### Data brief: bulk modulus and volume per atom of crystals of space group Pmna

This brief records the bulk modulus and volume per atom calculated for 6 crystals of space group Pmna. All values came from MACE-MPA-0 calculations run in MACE.

```
crystal,bulk modulus (GPa),volume per atom (Å³)
TaPb2BiO6,105.59,15.74
LiAl5O8,199.90,9.13
CdPdO2,122.37,14.54
Al5CuO8,205.77,9.54
SiGe,79.33,21.73
In3Ru2Pb,87.26,22.33
```

Across the table, the volume per atom ranged from 9.13 Å³ for LiAl5O8 to 22.33 Å³ for In3Ru2Pb. Where the volume per atom was larger, the bulk modulus was usually lower. An exception appeared between Al5CuO8 and LiAl5O8. The volume per atom was 9.54 Å³ for Al5CuO8 and 9.13 Å³ for LiAl5O8, but the bulk modulus was 205.77 GPa and 199.90 GPa, so the bulk modulus of Al5CuO8 was higher.